Crystals of space group I4/mcm: calculated mean nearest-neighbour distance and formation energy

We calculated the mean nearest-neighbour distance and formation energy of 16 crystals of space group I4/mcm using SevenNet-l3i5 as implemented in SevenNet, and the results are collected in the following table. Unlike the other columns, the mean atomic mass was obtained from the formula rather than from the calculations.

```
crystal,mean nearest-neighbour distance (Å),mean atomic mass (u),formation energy (eV/atom)
ScAlO3,1.924,24,-3.074
CaTiO3,2.060,27,-3.128
SrTiO3,2.115,37,-3.145
AlTlH4,1.908,39,0.125
SrRuO3,2.123,47,-1.758
NaAuF4,2.060,49,-1.754
KAuF4,2.102,52,-1.828
SrHfO3,2.196,63,-3.392
AgAuF4,2.083,63,-1.158
Nb5SiB2,2.359,64,-0.666
BaPbO3,2.324,79,-1.702
Zr2Ni,2.718,80,-0.332
In2Ni,2.725,96,-0.163
FeSn2,2.752,98,0.016
TlS,2.807,118,-0.221
WSb2,2.890,142,0.264
```

Of all entries, WSb2 shows the highest formation energy, 0.264 eV/atom, and SrHfO3 the lowest, -3.392 eV/atom. The mean atomic mass and the formation energy tend to increase together, so that crystals whose mean atomic mass is higher mostly show a higher formation energy. This trend does not hold for every pair, however. Of BaPbO3 and AlTlH4, BaPbO3 has the higher mean atomic mass (79 u against 39 u), yet its formation energy (-1.702 eV/atom) is lower than that of AlTlH4 (0.125 eV/atom). A further exception concerns SrHfO3 and SrRuO3: although SrHfO3 has the higher mean atomic mass (63 u against 47 u), its formation energy of -3.392 eV/atom is lower than the -1.758 eV/atom found for SrRuO3. Averaged over the 6 crystals that contain oxygen, the formation energy is -2.700 eV/atom, compared with -0.572 eV/atom for the others.